The following table summarises mean nearest-neighbour distance, Poisson's ratio and Young's modulus for 10 crystals that contain sulfur. The values were computed in UPET at the PET-OMat-S level.

| crystal | mean nearest-neighbour distance (Å) | Poisson's ratio | Young's modulus (GPa) |
|---|---|---|---|
| ZnSiCS (R3m) | 2.05 | 0.213 | 212.44 |
| FeCo2S4 (C2/m) | 2.24 | 0.219 | 138.47 |
| ScMn2S3 (Immm) | 2.58 | 0.271 | 112.98 |
| ZnGaCuS3 (Cm) | 2.30 | 0.294 | 89.02 |
| Zn5TeSeS3 (R3m) | 2.41 | 0.295 | 72.35 |
| Sn3PbSeS3 (P4/mmm) | 2.97 | 0.298 | 63.97 |
| Ba4SeS3 (Pm-3m) | 3.26 | 0.256 | 58.47 |
| Cu6BiPS8 (F-43m) | 2.26 | 0.372 | 50.85 |
| KVS2 (R3m) | 2.63 | 0.385 | 38.46 |
| Cd5HgTe5S (Cm) | 2.77 | 0.339 | 35.13 |

The Young's modulus is highest for ZnSiCS, with 212.44 GPa, and lowest for Cd5HgTe5S, with 35.13 GPa. On the whole, the Young's modulus is lower where the Poisson's ratio is higher, although the tendency is not strict. The tendency does not hold for ZnGaCuS3 compared with Ba4SeS3. With Poisson's ratio values of 0.294 and 0.256, their Young's moduli are 89.02 GPa and 58.47 GPa, so the Young's modulus of ZnGaCuS3 is higher.